## Calculated maximum shift of a host atom and outward shift of the neighbours of point defects in crystals that contain aluminium

Calculations with SevenNet-l3i5 in SevenNet were carried out for 20 point defects in crystals that contain aluminium, and the resulting maximum shift of a host atom and outward shift of the neighbours are collected below.

| crystal | crystal structure | defect | max. shift of a host atom (Å) | mean outward shift of neighbours (Å) |
|---|---|---|---|---|
| AlGaAsN | P3m1 | As vacancy, cell of 35 atoms | 0.46 | -0.236 |
| AlGaInAs3 | P3m1 | Al-on-In antisite, cell of 24 atoms | 0.16 | -0.132 |
| Al5Ni2 | P6_3/mmc | Al vacancy (next to 6 Al and 6 Ni), cell of 27 atoms | 0.21 | -0.079 |
| AlBN2 | P3m1 | N-on-Al antisite, cell of 36 atoms | 0.22 | -0.077 |
| Al6Cu | C2/m | Al vacancy (next to 11 Al and 1 Cu), cell of 27 atoms | 0.31 | -0.041 |
| Mg2Al3GaO8 | Cm | O vacancy (site 6 of 6), cell of 55 atoms | 0.21 | -0.027 |
| Al2CoRu | P4/mmm | Ru vacancy, cell of 31 atoms | 0.02 | -0.023 |
| LiAl | R-3m | Li-on-Al antisite, +2% biaxial strain in the (111) plane, cell of 32 atoms | 0.10 | -0.018 |
| Al2NiRu | Heusler | Ru-on-Ni antisite, cell of 32 atoms | 0.04 | -0.010 |
| TiAlWC | P-6m2 | W-on-Ti antisite, cell of 32 atoms | 0.03 | -0.003 |
| TaNbAl6 | P4/mmm | Nb-on-Ta antisite, cell of 32 atoms | 0.01 | -0.001 |
| AlGa4Sb5 | Imm2 | Al-on-Ga antisite (site 2 of 2), cell of 30 atoms | 0.02 | 0.016 |
| V3Al | Pm-3n | V vacancy, cell of 31 atoms | 0.17 | 0.036 |
| Nb2AlC | P6_3/mmc | Nb vacancy, cell of 31 atoms | 0.06 | 0.046 |
| AlGa2In3N6 | P3m1 | N vacancy (site 4 of 6), cell of 35 atoms | 0.44 | 0.059 |
| Al2AsP | R3m | As-on-P antisite, cell of 28 atoms | 0.08 | 0.079 |
| AlAs | zinc blende | Al-on-As antisite, cell of 54 atoms | 0.09 | 0.089 |
| Al3Sb2As | P3m1 | Sb-on-As antisite (site 2 of 2), cell of 48 atoms | 0.17 | 0.131 |
| AlSb | zinc blende | Sb-on-Al antisite, cell of 32 atoms | 0.21 | 0.207 |
| Al2In5P5N2 | Imm2 | P-on-N antisite (next to 2 Al and 2 In), cell of 28 atoms | 0.35 | 0.302 |

For the crystals listed, the maximum shift of a host atom shows no clear dependence on the outward shift of the neighbours. The 3 crystals that contain antimony have a mean outward shift of the neighbours of 0.118 Å, the others one of -0.002 Å.